The table below lists the heat capacity at 300 K and density of states at the Fermi level of 6 elemental crystals. I calculated all values with PBE in VASP.

```
crystal   isobaric heat capacity at 300 K (J/(K·mol of atoms))  DOS at the Fermi level (states/eV per atom)
Au (fcc)                                                 26.21                                         0.29
Cu (fcc)                                                 24.60                                         0.31
Al (fcc)                                                 23.98                                         0.42
Mo (bcc)                                                 23.95                                         0.62
Pt (fcc)                                                 26.05                                         2.08
Pd (fcc)                                                 25.94                                         2.58
```

Knowing the heat capacity at 300 K of a crystal in this table tells me little about its density of states at the Fermi level. The heat capacity at 300 K is highest for Au, with 26.21 J/(K·mol of atoms), and lowest for Mo, with 23.95 J/(K·mol of atoms).